### Comparing band gaps in crystals of four elements

The table below collects the band gaps for 13 crystals of four elements, computed with LDA in ABINIT. These calculations start from structures relaxed earlier with another method, namely r2SCAN. One column doesn't come from the calculations at all. The mean atomic mass follows directly from each formula.

| crystal | structure | mean atomic mass (u) | band gap (eV) |
|---|---|---|---|
| Ni2Ir5Si2Ge2 | P3m1 | 116.4 | 0.000 |
| In6Sb2P3N | P3m1 | 86.6 | 0.000 |
| Zr2HfW3N6 | P3 | 83.0 | 0.000 |
| CsKSn2P2 | P3m1 | 78.6 | 0.547 |
| Y3InP2N2 | P4/mmm | 58.9 | 0.000 |
| AlGa2SbP2 | P3m1 | 58.4 | 0.000 |
| Si3Ge3SnC | P3m1 | 54.1 | 0.000 |
| Sr2ZrHfO6 | Fm-3m | 54.1 | 3.435 |
| Zr2HfSnO8 | C222 | 50.6 | 3.943 |
| Ba2SrTi3O9 | Cmmm | 43.3 | 1.739 |
| MgSiAsP | I2_12_12_1 | 39.6 | 1.163 |
| TiGe4SnO12 | C2 | 36.1 | 3.064 |
| SiGe2SnO8 | C2/c | 35.0 | 1.846 |

On the whole, mean atomic mass and band gap pull in opposite directions, in the sense that crystals whose mean atomic mass is higher mostly have a smaller band gap. Not every pair fits. With 78.6 u, CsKSn2P2 has a higher mean atomic mass than Si3Ge3SnC (54.1 u), and still its band gap of 0.547 eV is larger than that of Si3Ge3SnC, 0.000 eV. Split the table into the 5 crystals that contain oxygen and the others, and the mean band gap is 2.805 eV for the first group and 0.214 eV for the second.